### Computed change in volume per atom and distance to the site's neighbours for point defects in crystals that contain oxygen

The change in volume per atom and distance to the site's neighbours in this table came from CHGNet 0.3.0 calculations run in the chgnet package, one for each of the 8 point defects in crystals that contain oxygen.

| crystal | crystal structure | defect | change in volume (%) | mean distance to neighbours (Å) |
|---|---|---|---|---|
| Li7TaO6 | R3 | 16.7% N | 2.3 | 2.09 |
| CaTa4O11 | P6_322 | Hf-doped, cell of 32 atoms | 0.9 | 2.08 |
| Nb2O5 | C2/c | W-doped, cell of 28 atoms | -1.2 | 1.97 |
| Ta2O5 | Cmmm | 20% N | 2.5 | 1.95 |
| Sr3Ti2O7 | I4/mmm | 3.57% N | 0.3 | 1.92 |
| NaMgBO3 | C2/c | 25% Ge | 7.6 | 1.76 |
| SiCO4 | I4_1md | 12.5% Ga | 6.4 | 1.72 |
| FeH4Cl2O2 | C2/m | 12.5% N | -0.1 | 1.03 |

The largest distance to the site's neighbours in the table belonged to Li7TaO6 with 16.7% N (2.09 Å), and the smallest distance to the site's neighbours belonged to FeH4Cl2O2 with 12.5% N (1.03 Å). Between change in volume per atom and distance to the site's neighbours we found no clear relation in this table. We grouped together the 3 crystals that contain tantalum. Their distance to the site's neighbours averaged 2.04 Å, while the other crystals averaged 1.68 Å.